Computed formation energy, effective electron mass and minimum direct gap for crystals that contain aluminium

The table below lists the formation energy, effective electron mass and minimum direct gap of 8 crystals that contain aluminium, calculated with PBE in SIESTA 5.4.2.

```
crystal,formation energy (eV/atom),electron mass (mₑ),minimum direct gap (eV)
SrTiAl2O6 (P-3m1),-2.913,3.33,0.813
AlNO4 (P3_221),-0.966,0.57,5.345
AlIn2AsP2 (P3m1),-0.332,0.06,0.514
Sc2AlInN4 (R-3m),-1.297,0.52,2.146
Al3Ga2BP6 (P3m1),-0.375,0.20,0.644
Ti2AlGa3O9 (P-3m1),-2.005,0.75,0.423
Al4SbAs3 (Amm2),-0.394,0.11,0.752
Al3Ga2In2As7 (I-4m2),-0.385,0.04,0.504
```

- In general, a larger effective electron mass goes with a lower formation energy, although the trend is not strict.
- One counterexample is AlNO4, whose effective electron mass of 0.57 mₑ is larger than that of Sc2AlInN4 (0.52 mₑ). Its formation energy of -0.966 eV/atom is nevertheless higher than the -1.297 eV/atom found for Sc2AlInN4.
- With -0.332 eV/atom, the formation energy of AlIn2AsP2 is the highest in the table. That of SrTiAl2O6, -2.913 eV/atom, is the lowest.
- Splitting the table by whether the crystals contain oxygen gives a mean formation energy of -1.961 eV/atom for those 3 and -0.557 eV/atom for the rest.